**Crystals of three elements: calculated Fermi velocity and density of states near the Fermi level**

For 13 crystals of three elements, the Fermi velocity and density of states near the Fermi level were computed with WC. The program used was FLEUR. The table summarises the results. It should be mentioned that the crystal structures were taken from an earlier relaxation with PBEsol. The column of mean atomic masses requires no calculation of this kind, since it is determined by the formula alone.

| crystal | structure | mean Fermi velocity (×10⁵ m/s) | DOS within 0.2 eV of the Fermi level (states/eV per atom) | mean atomic mass (u) |
|---|---|---|---|---|
| LaCeMg2 | Heusler | 1.21 | 2.4 | 81.91 |
| CoNiRu | I4mm | 2.97 | 1.4 | 72.90 |
| TaNbRu2 | Heusler | 3.01 | 1.6 | 119.00 |
| TiInRu2 | P4/mmm | 3.10 | 0.7 | 91.21 |
| Mn2AlCu | Pmmm | 3.13 | 0.8 | 50.10 |
| CoNiPt | P3m1 | 3.37 | 1.1 | 104.24 |
| Y2SiGe | Amm2 | 4.48 | 0.5 | 69.63 |
| Al2RhIr | P3m1 | 4.50 | 0.7 | 87.27 |
| NbVN2 | P4/mmm | 4.87 | 0.7 | 42.97 |
| TaNbW2 | Cmm2 | 5.96 | 0.6 | 160.38 |
| ScAlAg2 | Heusler | 6.10 | 0.4 | 71.92 |
| NbWC2 | P4/mmm | 8.13 | 0.4 | 75.19 |
| Li2MgTl | Heusler | 10.02 | 0.3 | 60.64 |

- There is a general tendency for the density of states near the Fermi level to be lower where the Fermi velocity is higher.
- The tendency does not hold for every pair. Compare CoNiPt and TiInRu2: CoNiPt has the higher Fermi velocity (3.37 ×10⁵ m/s against 3.10 ×10⁵ m/s), while its density of states near the Fermi level is higher (1.1 states/eV per atom against 0.7 states/eV per atom).
- Another exception is found when NbVN2 is compared with Y2SiGe. The Fermi velocity of NbVN2 is higher, at 4.87 ×10⁵ m/s compared with 4.48 ×10⁵ m/s for Y2SiGe, but its density of states near the Fermi level of 0.7 states/eV per atom is higher than the value of 0.5 states/eV per atom for Y2SiGe.
- The density of states near the Fermi level ranges from 0.3 states/eV per atom for Li2MgTl to 2.4 states/eV per atom for LaCeMg2.